## Crystals of space group Fm-3m and their calculated band gap, elastic constant C44 and shear modulus

The following table summarises the band gap, elastic constant C44 and shear modulus of 6 crystals of space group Fm-3m, each calculated with PBEsol as implemented in GPAW. Band gaps calculated with PBEsol are usually smaller than measured ones. Not all of these crystals are necessarily possible to make. Calculations like these cannot settle that, and some are known only on paper.

| crystal | band gap (eV) | C44 (GPa) | shear modulus (GPa) |
|---|---|---|---|
| Cd6Mo | 0.0 | 55 | 40.4 |
| Li3P | 1.5 | 66 | 38.7 |
| Sr2CaMoO6 | 2.0 | 14 | 35.3 |
| K2NaInF6 | 5.4 | 16 | 22.6 |
| Rb2KAsF6 | 4.5 | 5 | 11.4 |
| Cs2CrF6 | 0.0 | 2 | 2.4 |

In this table, the shear modulus and the band gap show no clear relation to each other. For the 3 crystals that contain fluorine, the mean band gap comes to 3.3 eV. The other crystals give a mean of 1.2 eV.